**Computed effective electron mass and minimum direct gap, crystals of three elements**

Scope: 20 crystals of three elements. Quantities: effective electron mass and minimum direct gap. Method: r2SCAN, run in VASP. Structures: relaxed in advance with PBEsol, not with the method used for these values.

| crystal | structure | electron mass (mₑ) | minimum direct gap (eV) |
|---|---|---|---|
| GaInP2 | R3m | 0.11 | 1.12 |
| B2PN | P3m1 | 0.40 | 1.08 |
| MgSiO3 | C2/m | 0.40 | 5.49 |
| Na2PtH4 | I4/mmm | 0.55 | 2.55 |
| KClO4 | I4_1/a | 0.61 | 6.24 |
| SnSiO4 | Pc | 0.57 | 3.93 |
| ScGaO3 | R32 | 0.48 | 4.62 |
| TiGeO4 | Cmmm | 0.62 | 1.73 |
| AlGa3Sb4 | R3m | 0.04 | 0.59 |
| BaHfS3 | I4/mcm | 0.35 | 1.62 |
| SnSiO4 | I4_1md | 0.30 | 3.17 |
| Cd5TeS4 | I-4m2 | 0.13 | 1.00 |
| NbSbO4 | Cmmm | 0.25 | 0.47 |
| KAsF4 | Pmn2_1 | 1.62 | 5.40 |
| CaIn2Se4 | Aem2 | 0.24 | 1.96 |
| In3BN4 | P3m1 | 0.08 | 0.44 |
| Nb2PbO6 | P-31m | 1.07 | 2.70 |
| LiInTe2 | P3m1 | 0.11 | 0.36 |
| SrTiO3 | I4/mcm | 0.63 | 2.35 |
| MgZnSe2 | Pmn2_1 | 0.18 | 2.55 |

The effective electron mass ranges from 0.04 mₑ for AlGa3Sb4 to 1.62 mₑ for KAsF4. Crystals with a larger minimum direct gap mostly have a larger effective electron mass as well. MgSiO3 departs from the tendency relative to SrTiO3: a larger minimum direct gap (5.49 eV against 2.35 eV) with a smaller effective electron mass (0.40 mₑ against 0.63 mₑ). The minimum direct gap of MgSiO3, 5.49 eV, is close to that of KAsF4, 5.40 eV. Their effective electron masses differ clearly: 0.40 mₑ against 1.62 mₑ. Averaged over the 4 crystals that contain indium, the effective electron mass is 0.14 mₑ. Over the remaining crystals it is 0.51 mₑ.